Computed density, minimum direct gap and mean nearest-neighbour distance across crystals of space group I4/mmm

For 13 crystals of space group I4/mmm, density, minimum direct gap and mean nearest-neighbour distance were computed with CP2K at the PBE level and are collected below. No calculation enters the mean atomic mass, which is fixed by the formula.

```
crystal   density (g/cm³)  minimum direct gap (eV)  mean nearest-neighbour distance (Å)  mean atomic mass (u)
Sr2ZrO4               4.9                      3.4                               2.1863                    47
Sc2SeO2               4.4                      2.0                               2.2959                    40
Ba3Y2S6               3.8                      1.7                               2.7500                    71
RbAgO                 4.5                      1.5                               2.3492                    70
Ba3In2O6              6.1                      1.3                               2.2827                    67
Ba2PbO4               6.9                      1.2                               2.3233                    78
Ca2ZnN2               3.5                      1.0                               2.0740                    35
Ag4WO4                8.5                      0.9                               2.1187                    75
Pb5Te4Se              7.8                      0.6                               3.2041                   163
BaAg2Se2              6.5                      0.6                               2.9418                   102
Sc2GaN3               5.0                      0.5                               2.1772                    34
Pb3Se2S               7.7                      0.4                               3.0397                   135
SnPb4S5               6.8                      0.2                               2.9762                   111
```

In general, mean nearest-neighbour distance and mean atomic mass rise together in this set. An exception is Sc2SeO2, whose mean nearest-neighbour distance of 2.2959 Å exceeds that of Ag4WO4 (2.1187 Å), yet whose mean atomic mass (40 u) is lower than that of Ag4WO4 (75 u). We find the smallest mean nearest-neighbour distance for Ca2ZnN2, 2.0740 Å, and the largest for Pb5Te4Se, 3.2041 Å.

Volumes from PBE are usually slightly larger than measured ones, so densities come out slightly too low.